## Volume per atom and density of elemental crystals

All volume per atom and density values in the following table come from r2SCAN+D3(BJ) calculations in VASP 6.6.1. The table covers 9 elemental crystals.

```
crystal     volume per atom (Å³)  density (g/cm³)
Lu (bcc)                    29.0             10.0
H (Cmcm)                    14.2              0.1
Ba (Pm-3m)                  58.3              3.9
V (bcc)                     13.1              6.5
Bi (R-3m)                   35.5              9.8
Pb (fcc)                    30.4             11.3
V (hcp)                     13.4              6.3
Y (Pm-3m)                   33.4              4.4
Ru (hcp)                    13.4             12.5
```

Sorting the table by volume per atom does not bring the density values into any recognizable order. To get the density, I divide the mean atomic mass by the volume per atom. If the mass is in u and the volume in Å³, a factor of 1.6605 converts the result to g/cm³. No crystal in the table has a density above that of Ru (12.5 g/cm³) or below that of H (0.1 g/cm³).